# Calculated elastic constant C33, c-axis Drude plasma energy and transverse speed of sound for crystals that contain ruthenium

The values below were calculated, not measured. They cover elastic constant C33, c-axis Drude plasma energy and transverse speed of sound for 9 crystals that contain ruthenium and were obtained with PBEsol in the unnamed code. The mean atomic mass was derived from the formula alone.

```
crystal    structure  C33 (GPa)  mean atomic mass (u)  c-axis Drude plasma energy (eV)  transverse speed of sound (km/s)
NbAl2Ru        I-4m2        218                 61.98                             5.58                             2.839
AlNiRu          P3m1        441                 62.25                             3.57                             3.396
AlRu2Mo3      P4/mmm        314                 86.16                             3.45                             3.455
NbCuRhRu        P4mm        415                 90.11                             3.35                             2.897
CuRu3         P4/mmm        345                 91.69                             5.34                             3.448
NiRu5          P-6m2        606                 94.01                             5.98                             3.812
TaRuN         P4/nmm        473                 98.68                             2.40                             3.497
TiTaNbRu3       P4mm        341                104.16                             4.46                             2.835
PtRu5            R32        671                116.74                             6.64                             3.595
```

The elastic constant C33 ranged from 218 GPa for NbAl2Ru to 671 GPa for PtRu5. On the whole, a higher transverse speed of sound went with a higher elastic constant C33 in this table. Against this tendency, AlRu2Mo3 had a higher transverse speed of sound than NbCuRhRu (3.455 km/s and 2.897 km/s) but a lower elastic constant C33 (314 GPa and 415 GPa).